## How crystals of space group Imm2 compare: minimum optical phonon frequency and shear modulus

UPET 0.3.1 was used to compute the minimum optical phonon frequency and shear modulus of 13 crystals of space group Imm2 with PET-OMAD-S. The table collects the results.

| crystal | min. optical phonon at Γ (cm⁻¹) | shear modulus (GPa) |
|---|---|---|
| Zn2HgSeS2 | 38 | 25 |
| Al3SbAs2 | 74 | 34 |
| Ti2WCN2 | 164 | 162 |
| Zr4HfCN4 | 112 | 141 |
| Al3PN2 | 203 | 83 |
| Al3SbAsP | 70 | 33 |
| Al2In3Sb3P2 | 32 | 23 |
| TiNbMo2 | 172 | 58 |
| AlIn2Sb2P | 38 | 22 |
| W4Si3Ge5 | 131 | 149 |
| B5P3N2 | 238 | 185 |
| TiVW2N2 | 128 | 118 |
| Zn2HgSe3 | 34 | 23 |

As a rule, the minimum optical phonon frequency goes up with the shear modulus. It is a tendency, not a law. The tendency does not hold for Zr4HfCN4 and TiNbMo2. With 141 GPa against 58 GPa, Zr4HfCN4 has the higher shear modulus, but with 112 cm⁻¹ against 172 cm⁻¹, its minimum optical phonon frequency is lower. On average, the shear modulus is 138 GPa for the 5 crystals that contain nitrogen, and 46 GPa for the others. The shear modulus ranges from 22 GPa for AlIn2Sb2P up to 185 GPa for B5P3N2.